**Crystals of space group P4/mmm compared by mean nearest-neighbour distances**

The table lists the mean nearest-neighbour distances of 16 crystals of space group P4/mmm, calculated with r2SCAN in the unnamed plane-wave code. Unlike the other columns, the mean atomic mass is fixed by the formula.

\begin{tabular}{lrr}
\hline
crystal & mean nearest-neighbour distance (Å) & mean atomic mass (u) \\
\hline
LiTi2BiO6 & 2.072 & 40.76 \\
LaYGa2O6 & 2.067 & 46.33 \\
HfTiSi2 & 2.615 & 70.63 \\
HfVB2 & 2.273 & 62.76 \\
V5Mo3 & 2.624 & 67.82 \\
Ti2AlIr & 2.710 & 78.73 \\
Ti3AlCu2 & 2.699 & 49.61 \\
Ba2GaSbO6 & 2.140 & 56.21 \\
BaHf2PbO6 & 2.249 & 79.75 \\
NiPt3Si4Ge4 & 2.487 & 87.23 \\
Ti6AgAu & 2.867 & 74.01 \\
GaCuTe2 & 2.804 & 97.12 \\
Al3Pt & 2.709 & 69.01 \\
WMoGe4 & 2.667 & 95.05 \\
AgSb & 3.141 & 114.81 \\
ZnCd3Pb2Se6 & 2.769 & 107.57 \\
\hline
\end{tabular}

The mean nearest-neighbour distance ranges from 2.067 Å for LaYGa2O6 to 3.141 Å for AgSb. The mean nearest-neighbour distance mostly rises with the mean atomic mass: a higher mean atomic mass tends to come with a larger mean nearest-neighbour distance. Compare BaHf2PbO6 and Ti3AlCu2: the mean atomic mass is 79.75 u against 49.61 u, so higher for BaHf2PbO6, but the mean nearest-neighbour distance of BaHf2PbO6, 2.249 Å, is smaller than the 2.699 Å of Ti3AlCu2. NiPt3Si4Ge4 and Al3Pt form one more exception, as NiPt3Si4Ge4 has the higher mean atomic mass of the two (87.23 u and 69.01 u) but a smaller mean nearest-neighbour distance (2.487 Å and 2.709 Å).

Some of these crystals exist only on paper, and calculations like these do not show which of them can be made.